**Band gaps for a set of crystals of three elements**

For 9 crystals of three elements, the table gives band gaps. The values come from SCAN0 calculations that I run in VASP 6.6.1. The geometries are those relaxed with r2SCAN, a separate step with another method. I include the mean atomic mass for comparison, but it comes straight from the formula, not from the calculations.

```
crystal   structure  mean atomic mass (u)  band gap (eV)
LiTaO3          R3c                    47           6.42
MgTiO3          R3c                    24           6.19
ZrTiO4       Pmc2_1                    34           5.45
CdTiO3          R3c                    42           5.17
Ba3In2O6     I4/mmm                    67           3.13
MgHgS2        I-42d                    72           3.08
TiZnBr6         R-3                    74           2.95
MgHgSe2       I-42d                    96           2.42
Al2BAs3        P3m1                    48           1.96
```

As a rule, though not a strict one, a crystal with a larger band gap has a lower mean atomic mass. Compare LiTaO3 with ZrTiO4. The band gap is 6.42 eV for LiTaO3 and 5.45 eV for ZrTiO4. The mean atomic mass is 47 u and 34 u. So LiTaO3 has the larger band gap and yet the higher mean atomic mass. Al2BAs3 has the smallest band gap, 1.96 eV, and LiTaO3 the largest, 6.42 eV.